Table of ionisation energy, electron affinity and band gap for films with (010) faces that contain oxygen

This table collects ionisation energy, electron affinity and band gap for 17 films with (010) faces that contain oxygen, all obtained from PBE0@PBE calculations in GPAW 26.7.0. Before these calculations, all structures had been relaxed with PBE.

| crystal | crystal structure | film | ionisation energy (eV) | electron affinity (eV) | band gap (eV) |
|---|---|---|---|---|---|
| LaYO3(010) | P2_1/m | 5.7 Å | 5.45 | 0.810 | 4.64 |
| Sr2HfO4(010) | Pbam | 15.5 Å | 5.90 | 0.908 | 4.99 |
| Si2P2O(010) | Cmc2_1 | 12.7 Å | 5.99 | 3.529 | 2.47 |
| ZnBe3O4(010) | Amm2 | 6.8 Å | 6.12 | 3.276 | 2.85 |
| Mg2CdO3(010) | Immm | 6.7 Å | 6.63 | 2.680 | 3.95 |
| Ta2O5(010) | Cmmm | 19.7 Å | 7.24 | 3.776 | 3.46 |
| Li3Zn2SbO6(010) | C2/m | 4.6 Å | 7.25 | 2.740 | 4.51 |
| MgBe3O4(010) | Cm | 7.1 Å | 7.58 | 1.294 | 6.29 |
| ZrHfO4(010) | P2_1/m | 3.6 Å | 7.79 | 1.574 | 6.21 |
| Zn2CdO3(010) | Imm2 | 20.4 Å | 7.79 | 5.499 | 2.29 |
| SiO2(010) | Cc | 8.8 Å | 8.36 | 4.017 | 4.34 |
| HfSiO4(010) | Cmmm | 13.1 Å | 8.91 | 4.651 | 4.26 |
| YTaO4(010) | P2/c | 11.1 Å | 9.17 | 2.402 | 6.77 |
| GeSnO4(010) | P2_1/c | 7.5 Å | 9.21 | 5.996 | 3.21 |
| HfSnO4(010) | P2_1/m | 3.5 Å | 9.43 | 4.206 | 5.22 |
| GeO2(010) | Pbcn | 10.8 Å | 9.51 | 5.871 | 3.64 |
| SiGeO4(010) | Cmmm | 6.2 Å | 9.73 | 4.759 | 4.97 |

As a rule, the ionisation energy is higher for the crystals whose electron affinity is larger. Compare Si2P2O(010) and MgBe3O4(010). The electron affinity is 3.529 eV for Si2P2O(010) and 1.294 eV for MgBe3O4(010), and the ionisation energy is 5.99 eV for Si2P2O(010) and 7.58 eV for MgBe3O4(010). The crystal with the larger electron affinity thus has the lower ionisation energy, against the tendency.

Another deviation occurs between Ta2O5(010) and YTaO4(010). The electron affinity is larger for Ta2O5(010) (3.776 eV) than for YTaO4(010) (2.402 eV), whereas the ionisation energy is lower for Ta2O5(010) (7.24 eV) than for YTaO4(010) (9.17 eV). The electron affinity ranges from 0.810 eV for LaYO3(010) to 5.996 eV for GeSnO4(010). Mean electron affinity: 5.542 eV for the 3 crystals that contain germanium, 2.954 eV for the rest.